# Point defects in crystals that contain oxygen: maximum shift of a host atom and density of states near the Fermi level

The table below lists 6 point defects in crystals that contain oxygen. For each crystal it gives the maximum shift of a host atom and density of states near the Fermi level. All values were calculated with PBEsol in Quantum ESPRESSO.

| crystal | crystal structure | defect | max. shift of a host atom (Å) | DOS within 0.4 eV of the Fermi level (states/eV per atom) |
|---|---|---|---|---|
| BaSrZrNbO6 | F-43m | Zr-on-Sr antisite, cell of 40 atoms | 0.06 | 0.3 |
| Ti3NbO8 | Pmm2 | O vacancy (site 6 of 6), cell of 23 atoms | 0.15 | 0.5 |
| TiRuO4 | P-42_1m | Ti vacancy, cell of 23 atoms | 0.20 | 0.6 |
| TiVO4 | Cmmm | O vacancy (next to 2 Ti and 1 V), cell of 23 atoms | 0.30 | 0.5 |
| BaTi2As2O | P4/mmm | Ti interstitial, cell of 25 atoms | 0.62 | 0.7 |
| InAuO2 | R-3m | Au interstitial, cell of 29 atoms | 1.23 | 0.1 |

Let us start with the maximum shift of a host atom. The Au interstitial in InAuO2 has the largest maximum shift of a host atom in the table, at 1.23 Å. The Zr-on-Sr antisite in BaSrZrNbO6 has the smallest, at 0.06 Å. We looked for a connection between the maximum shift of a host atom and the density of states near the Fermi level. In this table, none is clearly visible.